This table gathers calculated values of volume per atom and density for 7 crystals of three elements. The calculations used EAM and were run in LAMMPS 22 Jul 2025. The mean atomic mass comes from the formula alone and needs no calculation.

| crystal | structure | volume per atom (Å³) | mean atomic mass (u) | density (g/cm³) |
|---|---|---|---|---|
| Ta4CoNi | I422 | 15.582 | 140 | 14.945 |
| NiPd2Pt | R3m | 14.003 | 117 | 13.833 |
| Cu7Ag2Pt3 | P-4m2 | 12.996 | 104 | 13.265 |
| FeCo2Pd3 | Cm | 13.187 | 82 | 10.346 |
| Co3Ni2Pt | I4_1/amd | 11.426 | 82 | 11.851 |
| Ti6AgAu | P4/mmm | 18.029 | 74 | 6.816 |
| Ti2TaCo6 | C222 | 13.218 | 70 | 8.798 |

- Crystals with a higher density tend to have a higher mean atomic mass as well.
- For Ti2TaCo6 and Ti6AgAu the pattern is reversed: Ti2TaCo6 leads in density (8.798 g/cm³ against 6.816 g/cm³), yet its mean atomic mass is lower (70 u against 74 u).
- Comparing Ti6AgAu and Ti2TaCo6, the heavier atoms of Ti6AgAu are more than offset by the room they occupy: the volume per atom is 18.029 Å³ against 13.218 Å³. This is why Ti6AgAu is less dense.